**Computed values of density, Debye temperature, longitudinal speed of sound and shear modulus for crystals that contain sodium**

The following values of density, Debye temperature, longitudinal speed of sound and shear modulus were computed for 16 crystals that contain sodium. All calculations were performed with PET-OMAD-S in UPET.

| crystal | density (g/cm³) | elastic Debye temperature (K) | longitudinal speed of sound (km/s) | shear modulus (GPa) |
|---|---|---|---|---|
| Na2MoSiO6 (R-3) | 4.4 | 827 | 8.949 | 129.74 |
| Na2Co4CuAgO8 (P-1) | 6.3 | 427 | 5.539 | 46.36 |
| BaNaSi4 (P2/m) | 3.2 | 368 | 5.351 | 32.96 |
| Na4MgZn3As4 (I-42m) | 4.1 | 277 | 4.005 | 21.72 |
| NaLaAl2As2 (Pm) | 4.2 | 243 | 4.035 | 18.72 |
| NaTlSb2Te4 (C2/m) | 6.4 | 171 | 2.914 | 17.08 |
| NaGaS2 (I-42d) | 2.9 | 259 | 4.291 | 13.92 |
| NaMgBi (P4/nmm) | 5.0 | 180 | 2.922 | 13.70 |
| NaPb (P4/mmm) | 7.0 | 148 | 2.465 | 12.59 |
| NaBr (rock salt) | 3.3 | 216 | 3.369 | 12.31 |
| NaMg2 (Cmcm) | 1.6 | 295 | 4.838 | 10.61 |
| Na2CdPb (F-43m) | 6.1 | 150 | 2.552 | 10.59 |
| Na4HI3 (Pm-3m) | 3.2 | 185 | 3.051 | 9.91 |
| NaPF6 (Fm-3m) | 2.3 | 274 | 3.913 | 9.48 |
| Na3SbSe4 (I-43m) | 4.1 | 148 | 2.699 | 6.95 |
| Na2LiSb (P6_3mc) | 2.8 | 164 | 3.095 | 5.89 |

As a rule, though not without exceptions, the Debye temperature is higher for those crystals whose longitudinal speed of sound is higher. Exceptions do occur. For NaLaAl2As2, a longitudinal speed of sound of 4.035 km/s is found together with a Debye temperature of 243 K, and for NaPF6, a longitudinal speed of sound of 3.913 km/s together with a Debye temperature of 274 K. Thus NaLaAl2As2 has the higher longitudinal speed of sound, but its Debye temperature is lower. Likewise, the tendency is not followed by NaGaS2 and Na4MgZn3As4. For NaGaS2, a longitudinal speed of sound of 4.291 km/s is found, against 4.005 km/s for Na4MgZn3As4, while the Debye temperature of NaGaS2 (259 K) is lower than that of Na4MgZn3As4 (277 K).